### Computed distance to the site's neighbours, change in volume per atom and maximum gap near the Fermi level of antimony-doped crystals that contain tellurium

For 9 antimony-doped crystals that contain tellurium, the distance to the site's neighbours, change in volume per atom and maximum gap near the Fermi level given below were calculated with PBE using VASP 6.6.1.

| crystal | crystal structure | defect | mean distance to neighbours (Å) | change in volume (%) | max. gap near the Fermi level (eV) |
|---|---|---|---|---|---|
| Pb3TeSeS | P3m1 | Sb-doped, cell of 24 atoms | 3.1684 | -1.04 | 0.289 |
| Cd5Te4Se | Cm | Sb-doped, cell of 30 atoms | 2.7848 | -0.18 | 0.366 |
| Ge3TeSeS | Cm | Sb-doped, cell of 24 atoms | 2.7735 | 0.37 | 0.383 |
| GeSn2Te2S | P3m1 | Sb-doped, cell of 24 atoms | 3.0341 | 1.60 | 0.368 |
| Ga7Te10 | R32 | Sb-doped, cell of 34 atoms | 2.6760 | 1.92 | 0.908 |
| ZnCdTe2 | P-4m2 | Sb-doped, cell of 32 atoms | 3.0192 | 2.07 | 0.711 |
| Mg3MnTe4 | P-4m2 | Sb-doped, cell of 32 atoms | 3.0400 | 2.15 | 0.242 |
| B2TeS2 | I4_1md | Sb-doped, cell of 30 atoms | 2.3180 | 3.40 | 0.788 |
| Be4TeO7 | F-43m | Sb-doped, cell of 48 atoms | 2.0528 | 6.90 | 1.486 |

- The maximum gap near the Fermi level is largest for Sb-doped Be4TeO7, with 1.486 eV, and smallest for Sb-doped Mg3MnTe4, with 0.242 eV.
- As the maximum gap near the Fermi level increases, the distance to the site's neighbours tends to decrease.
- One departure from the trend concerns Sb-doped Pb3TeSeS and Sb-doped Mg3MnTe4. The maximum gap near the Fermi level is 0.289 eV for Sb-doped Pb3TeSeS and 0.242 eV for Sb-doped Mg3MnTe4, while the distance to the site's neighbours is 3.1684 Å and 3.0400 Å respectively, so the distance to the site's neighbours of Sb-doped Pb3TeSeS is larger.
- The mean maximum gap near the Fermi level is 0.346 eV for the 3 crystals that contain selenium and 0.750 eV for all other crystals in the table.